Ionisation energy, electron affinity and minimum direct gap of films with (110) faces from calculation

Using VASP with HSE06, we calculated the ionisation energy, electron affinity and minimum direct gap of 10 films with (110) faces, and the results are collected in the table. All crystal structures had been relaxed with PBE before these calculations.

\begin{tabular}{lrrrrr}
\hline
crystal & crystal structure & film & ionisation energy (eV) & electron affinity (eV) & minimum direct gap (eV) \\
\hline
MgTe(110) & zinc blende & 16.1 Å & 6.4 & 3.2 & 3.2 \\
ScAlN2(110) & P4/mmm & 6.5 Å & 4.3 & 2.0 & 2.2 \\
BP(110) & zinc blende & 6.4 Å & 6.3 & 4.8 & 2.4 \\
AlN(110) & zinc blende & 7.8 Å & 6.3 & 2.8 & 3.9 \\
ZnSe(110) & zinc blende & 6.1 Å & 6.3 & 3.4 & 2.9 \\
CuInS2(110) & I-42d & 9.9 Å & 5.8 & 4.2 & 1.6 \\
CdTe(110) & zinc blende & 11.7 Å & 5.8 & 3.8 & 2.0 \\
SiO2(110) & C222\_1 & 13.2 Å & 7.6 & 4.4 & 3.2 \\
HfC(110) & zinc blende & 7.1 Å & 3.7 & 2.8 & 1.0 \\
GeSe2(110) & I-42d & 8.5 Å & 6.8 & 4.4 & 2.4 \\
\hline
\end{tabular}

Sorting by ionisation energy shows a tendency: the higher the ionisation energy, the larger the minimum direct gap, with some departures. For GeSe2(110) (ionisation energy 6.8 eV, minimum direct gap 2.4 eV) and AlN(110) (ionisation energy 6.3 eV, minimum direct gap 3.9 eV), the tendency fails: the higher ionisation energy belongs to GeSe2(110), yet its minimum direct gap is smaller. Among all entries, SiO2(110) shows the highest ionisation energy (7.6 eV) and HfC(110) the lowest (3.7 eV).